# Worked example: band gaps of crystals that contain titanium

Below you will find 9 crystals that contain titanium, together with their band gaps. These numbers were calculated using VASP 6.6.1 and PBEsol0. The crystal structures used here had already been relaxed with PBE, which is a different method. Only the mean atomic mass column was not calculated in this way: it is taken from the formula.

```
crystal    structure  mean atomic mass (u)  band gap (eV)
Ba2TiSnO6       Pmm2                  53.7            3.9
BaSrTi2O6       I4mm                  41.7            4.0
SrTi2PbO6       Cmcm                  48.7            3.3
BaTiO3        C222_1                  46.6            4.3
Sr2HfTiO6      Fm-3m                  49.8            4.6
Ti2GeO6           C2                  29.4            6.1
SrTi2PbO6       I4mm                  48.7            4.0
TiO2            Pbcn                  26.6            4.8
TiO2        fluorite                  26.6            3.1
```

Of the crystals in the table, Ti2GeO6 has the largest band gap, at 6.1 eV, and TiO2 (fluorite) has the smallest, at 3.1 eV. If you compare the band gap with the mean atomic mass, you will not find any clear pattern here.